**Crystals of space group P2_1/m: calculated mean nearest-neighbour distance, transverse speed of sound, shear modulus and longitudinal speed of sound**

For this exercise we take 7 crystals of space group P2_1/m and tabulate their mean nearest-neighbour distance, transverse speed of sound, shear modulus and longitudinal speed of sound, values that were calculated with PET-OMAD-S using UPET.

| crystal | mean nearest-neighbour distance (Å) | transverse speed of sound (km/s) | shear modulus (GPa) | longitudinal speed of sound (km/s) |
|---|---|---|---|---|
| Si2CN4 | 1.576 | 6.179 | 124.87 | 11.4 |
| ScGaInN3 | 2.180 | 3.857 | 101.09 | 7.0 |
| ZrHfIn2 | 2.842 | 2.221 | 46.29 | 4.2 |
| Al6Se7 | 2.525 | 2.594 | 29.93 | 4.4 |
| Zr2TaNbN4 | 2.204 | 3.936 | 149.41 | 6.9 |
| Nb4CN | 2.163 | 2.823 | 64.53 | 6.0 |
| NbMo | 2.740 | 2.492 | 59.66 | 5.4 |

As a rule, though not without exceptions, a higher longitudinal speed of sound goes together with a higher transverse speed of sound in this table. One exception is ScGaInN3 compared with Zr2TaNbN4. Its longitudinal speed of sound of 7.0 km/s exceeds the 6.9 km/s of Zr2TaNbN4, while its transverse speed of sound of 3.857 km/s is lower than the 3.936 km/s of Zr2TaNbN4.